## Crystals of space group P4/mmm compared by volume per atom and density

Below are 14 crystals of space group P4/mmm. The volume per atom and density shown for them are PBE results from VASP 6.6.1. The mean atomic mass is given by the composition. The calculations do not produce it.

```json
[
  {"crystal": "Al3O2", "mean atomic mass (u)": 22.6, "volume per atom (Å³)": 16.9, "density (g/cm³)": 2.2},
  {"crystal": "Al5O3", "mean atomic mass (u)": 22.9, "volume per atom (Å³)": 12.1, "density (g/cm³)": 3.1},
  {"crystal": "Si2As", "mean atomic mass (u)": 43.7, "volume per atom (Å³)": 19.5, "density (g/cm³)": 3.7},
  {"crystal": "Si3Ge", "mean atomic mass (u)": 39.2, "volume per atom (Å³)": 16.1, "density (g/cm³)": 4.0},
  {"crystal": "Sr4HfO", "mean atomic mass (u)": 90.8, "volume per atom (Å³)": 35.9, "density (g/cm³)": 4.2},
  {"crystal": "In2SbN3", "mean atomic mass (u)": 65.6, "volume per atom (Å³)": 24.6, "density (g/cm³)": 4.4},
  {"crystal": "GaB3", "mean atomic mass (u)": 25.5, "volume per atom (Å³)": 8.8, "density (g/cm³)": 4.8},
  {"crystal": "HoNbSe3", "mean atomic mass (u)": 98.9, "volume per atom (Å³)": 33.9, "density (g/cm³)": 4.9},
  {"crystal": "HgSbH4", "mean atomic mass (u)": 54.4, "volume per atom (Å³)": 18.3, "density (g/cm³)": 4.9},
  {"crystal": "Zn2Sb3O2", "mean atomic mass (u)": 75.4, "volume per atom (Å³)": 23.5, "density (g/cm³)": 5.3},
  {"crystal": "RbRuB2", "mean atomic mass (u)": 52.0, "volume per atom (Å³)": 14.5, "density (g/cm³)": 6.0},
  {"crystal": "HfBiBr2", "mean atomic mass (u)": 136.8, "volume per atom (Å³)": 26.3, "density (g/cm³)": 8.6},
  {"crystal": "Be2Ir", "mean atomic mass (u)": 70.1, "volume per atom (Å³)": 12.6, "density (g/cm³)": 9.2},
  {"crystal": "CsRe3", "mean atomic mass (u)": 172.9, "volume per atom (Å³)": 18.1, "density (g/cm³)": 15.9}
]
```

In the table, Sr4HfO has the largest volume per atom. That value is 35.9 Å³. At the other end sits GaB3, with 8.8 Å³. Now compare the mean atomic mass with the volume per atom. Crystals whose mean atomic mass is higher mostly have a larger volume per atom too. This is a tendency, not a strict rule.

Compare Be2Ir with Si2As. The mean atomic mass is 70.1 u for Be2Ir and 43.7 u for Si2As. The volume per atom is 12.6 Å³ for Be2Ir and 19.5 Å³ for Si2As. So here the trend breaks, since the volume per atom of Be2Ir is smaller. Here is another exception. CsRe3 has the higher mean atomic mass, 172.9 u against 65.6 u for In2SbN3. Still, its volume per atom is smaller: 18.1 Å³ against 24.6 Å³.